Crystals that contain tantalum: elastic constant C13 and c-axis product of resistivity and mean free path

Values of elastic constant C13 and c-axis product of resistivity and mean free path for 7 crystals that contain tantalum follow. They were calculated with r2SCAN in the unnamed plane-wave code.

\begin{tabular}{lrr}
\hline
crystal & C13 (GPa) & c-axis product of resistivity and mean free path (×10⁻¹⁶ Ω m²) \\
\hline
Ta2NbCN2 (P-6m2) & 128 & 78.660 \\
TiTa3Ru2 (P4/mmm) & 176 & 29.026 \\
Ta3Ru2W (P4/mmm) & 177 & 28.414 \\
Hf2TaC2N (P-3m1) & 167 & 23.302 \\
TaMoN (R3m) & 237 & 9.873 \\
TaW2Mo (P4mm) & 177 & 8.891 \\
TaMoN2 (P-6m2) & 219 & 8.341 \\
\hline
\end{tabular}

On the whole, the c-axis product of resistivity and mean free path is smaller where the elastic constant C13 is higher. TiTa3Ru2 is an exception: its elastic constant C13 is higher than that of Hf2TaC2N (176 GPa against 167 GPa), yet its c-axis product of resistivity and mean free path is larger (29.026 ×10⁻¹⁶ Ω m² against 23.302 ×10⁻¹⁶ Ω m²). Mean elastic constant C13: 211 GPa for the 3 crystals that contain molybdenum, 162 GPa for the rest.